Table of mean nearest-neighbour distance and shear modulus: crystals that contain lead

The table gives mean nearest-neighbour distance and shear modulus for 12 crystals that contain lead, calculated with r2SCAN in VASP.

| crystal | structure | mean nearest-neighbour distance (Å) | shear modulus (GPa) |
|---|---|---|---|
| CsPbI3 | cubic perovskite | 3.44 | 7.85 |
| SrPb2 | CdI2 type | 3.19 | 15.74 |
| HgPbTe2 | P4/mmm | 3.16 | 15.75 |
| Pb3TeSeS | P3m1 | 3.08 | 28.42 |
| KPbCl3 | cubic perovskite | 3.06 | 8.94 |
| PbS | NiAs type | 3.00 | 28.38 |
| CdPb2Se3 | P-3m1 | 2.97 | 23.02 |
| Sn3PbSeS3 | P4/mmm | 2.95 | 31.52 |
| PbGeO3 | cubic perovskite | 2.08 | 128.43 |
| PbSb2O6 | P-31m | 2.06 | 48.48 |
| PbSbAsO6 | P312 | 1.95 | 53.67 |
| TaPbAsO6 | P312 | 1.94 | 49.59 |

Crystals with a larger mean nearest-neighbour distance mostly have a lower shear modulus. HgPbTe2 goes against this. Its mean nearest-neighbour distance is larger than that of KPbCl3 (3.16 Å against 3.06 Å), yet its shear modulus is higher (15.75 GPa against 8.94 GPa).